This section reports basal-plane product of resistivity and mean free path, Grüneisen parameter and linear thermal expansion coefficient at 300 K of 6 crystals of space group P6_3/mmc, computed with PBEsol in VASP 6.6.1.

```
crystal,basal-plane product of resistivity and mean free path (×10⁻¹⁶ Ω m²),Grüneisen parameter at 300 K,linear thermal expansion at 300 K (×10⁻⁶/K)
Pt,3.71,2.72,8.81
Au,8.30,3.20,14.73
Ag,8.41,2.45,16.76
Mg2Sn,14.08,2.23,28.29
ReB2,17.32,1.37,3.69
Ca,27.81,1.03,19.72
```

At the upper end of the basal-plane product of resistivity and mean free path range is Ca with 27.81 ×10⁻¹⁶ Ω m². At the lower end is Pt with 3.71 ×10⁻¹⁶ Ω m². In general, the basal-plane product of resistivity and mean free path is smaller where the Grüneisen parameter is larger. The relation is a tendency, not a rule. The tendency does not hold for Au compared with Pt. With a larger Grüneisen parameter (3.20, against 2.72 for Pt), Au has a larger basal-plane product of resistivity and mean free path, 8.30 ×10⁻¹⁶ Ω m² against 3.71 ×10⁻¹⁶ Ω m².